A worked example: lattice parameters a in crystals of space group P-6m2 that contain tin

We calculated the lattice parameters a of 9 crystals of space group P-6m2 that contain tin with LDA, running the calculations in CP2K. The table gathers the results. Note the difference in origin: the mean atomic mass follows from the formula, not from the calculations.

| crystal | mean atomic mass (u) | a (Å) |
|---|---|---|
| Sc2CdSnO6 | 41.70 | 3.4888 |
| SnC | 65.36 | 3.5112 |
| ZnIn2SnO6 | 50.97 | 3.4907 |
| Al2CdSnO6 | 38.11 | 3.3450 |
| ZnSnTe2 | 109.82 | 4.2017 |
| Cd3SnBr8 | 91.26 | 3.8308 |
| MoSnTe4 | 120.84 | 3.5842 |
| SiSn | 73.40 | 4.1640 |
| Ti4AlSnC2 | 45.15 | 3.0637 |

- For lattice parameter a, the table runs from 3.0637 Å for Ti4AlSnC2 up to 4.2017 Å for ZnSnTe2.
- Sort the rows by lattice parameter a and the mean atomic mass mostly climbs along with it, so a larger lattice parameter a usually means a higher mean atomic mass.
- The trend breaks for SiSn and MoSnTe4: SiSn has a larger lattice parameter a (4.1640 Å, against 3.5842 Å for MoSnTe4), but the mean atomic mass of SiSn is lower, at 73.40 u against 120.84 u.